Phosphorus vacancies: maximum shift of a host atom and defect formation energy

The table below lists the maximum shift of a host atom and defect formation energy of 13 phosphorus vacancies, all of which I calculated with SevenNet-l3i5 in SevenNet.

| crystal | crystal structure | defect | max. shift of a host atom (Å) | defect formation energy (eV) |
|---|---|---|---|---|
| AlGa3P4 | P3m1 | P vacancy (site 2 of 4), cell of 31 atoms | 0.121 | 2.68 |
| Ga6AsP5 | Pmm2 | P vacancy (site 1 of 3), cell of 23 atoms | 0.166 | 2.64 |
| B6P | R-3m | P vacancy, cell of 27 atoms | 0.047 | 5.96 |
| In2AsP | Pmm2 | P vacancy (site 3 of 3), cell of 23 atoms | 1.044 | 1.91 |
| CsSbP2O8 | P-3 | P vacancy, cell of 35 atoms | 2.386 | 10.86 |
| In3As2P | P3m1 | P vacancy, cell of 23 atoms | 1.095 | 1.92 |
| AlB4PN4 | R3m | P vacancy, cell of 39 atoms | 0.333 | 0.98 |
| GaP | zinc blende | P vacancy, cell of 31 atoms | 0.082 | 1.78 |
| Al4AsP3 | R3m | P vacancy (site 2 of 3), cell of 31 atoms | 0.276 | 4.15 |
| NbP2 | C2/m | P vacancy (4-fold site), cell of 35 atoms | 0.189 | 2.13 |
| In3AsP2 | P3m1 | P vacancy (site 2 of 2), cell of 23 atoms | 0.228 | 2.16 |
| Al5As3P2 | R3m | P vacancy (site 2 of 2), cell of 39 atoms | 0.792 | 3.90 |
| AlGa4As2P3 | Imm2 | P vacancy (next to 2 Al and 2 Ga), cell of 29 atoms | 0.420 | 3.31 |

The defect formation energy ranges from 0.98 eV for the P vacancy in AlB4PN4 to 10.86 eV for the P vacancy in CsSbP2O8. I find no clear connection between defect formation energy and maximum shift of a host atom among these crystals.

All defects here are neutral. Their energies refer to atoms exchanged with the pure elements.